Here are the calculated effective hole mass, minimum direct gap and effective electron mass for 14 crystals that contain indium, obtained with r2SCAN+D3(BJ) in VASP 6.6.1. The structures used here were relaxed beforehand with PBE+D3(BJ).

\begin{tabular}{lrrrr}
\hline
crystal & structure & hole mass (mₑ) & minimum direct gap (eV) & electron mass (mₑ) \\
\hline
Ga3InSeS3 & P3m1 & 0.4 & 1.56 & 0.2 \\
GaIn3Te2Se2 & P3m1 & 0.1 & 0.39 & 0.1 \\
Ga4In4Se5S3 & P3m1 & 0.3 & 1.02 & 0.2 \\
GaInS2 & P3m1 & 0.4 & 1.38 & 0.2 \\
GaInSe2 & P-3m1 & 0.2 & 0.86 & 0.1 \\
GaInSeS & Cm & 0.3 & 1.79 & 0.2 \\
GaInSe2 & P-6m2 & 0.2 & 0.90 & 0.1 \\
GaInSe2 & P3m1 & 0.2 & 0.76 & 0.1 \\
InTe & R3m & 0.2 & 0.63 & 0.2 \\
Al2Ga5InS8 & P3m1 & 0.7 & 1.84 & 0.9 \\
GaInS2 & P-6m2 & 0.4 & 1.47 & 0.2 \\
GaIn3Se2S2 & P3m1 & 0.3 & 0.85 & 0.2 \\
Al2Ga5InSe8 & P3m1 & 0.4 & 1.31 & 0.6 \\
GaInSeS & R3m & 0.3 & 1.19 & 0.1 \\
\hline
\end{tabular}

The minimum direct gap is largest for Al2Ga5InS8 (1.84 eV) and smallest for GaIn3Te2Se2 (0.39 eV). Crystals with a larger minimum direct gap mostly have a larger effective hole mass as well, though not without exceptions.

An exception is GaInSeS (Cm): its minimum direct gap is larger than that of Al2Ga5InSe8 (1.79 eV against 1.31 eV), yet its effective hole mass is smaller (0.3 mₑ against 0.4 mₑ). The mean minimum direct gap is 1.39 eV for the 8 crystals that contain sulfur and 0.81 eV for the remainder.